Energy above the bulk, mean nearest-neighbour distance and layer spacing in sheets that contain tin, calculated values

Listed below are 9 sheets that contain tin with their energy above the bulk, mean nearest-neighbour distance and layer spacing, all calculated in UPET 0.3.1 with PET-OMat-S+D3(BJ).

| crystal | form | energy above the bulk (J/m²) | mean nearest-neighbour distance (Å) | layer spacing (Å) |
|---|---|---|---|---|
| ZnSn3O4 | 2 layers | 0.4 | 2.10 | 4.635 |
| SnO | 2 layers | 0.4 | 2.15 | 5.672 |
| ZrSnS4 | 4 layers | 0.4 | 2.56 | 5.750 |
| ZrSn2S6 | 2 layers | 0.3 | 2.57 | 5.817 |
| SnS2 | 4 layers | 0.3 | 2.58 | 5.823 |
| Sn3Se4S2 | 2 layers | 0.4 | 2.65 | 6.005 |
| ZrHfSnSe6 | 3 layers | 0.4 | 2.69 | 6.059 |
| SnPbI4 | 3 layers | 0.2 | 3.20 | 6.994 |
| BaSnF4 | 2 layers | 0.3 | 2.35 | 10.787 |

Crystals with a larger mean nearest-neighbour distance tend to have a larger layer spacing, though not in every case. SnS2 runs against this: its mean nearest-neighbour distance is larger than that of BaSnF4 (2.58 Å against 2.35 Å), yet its layer spacing is smaller (5.823 Å against 10.787 Å).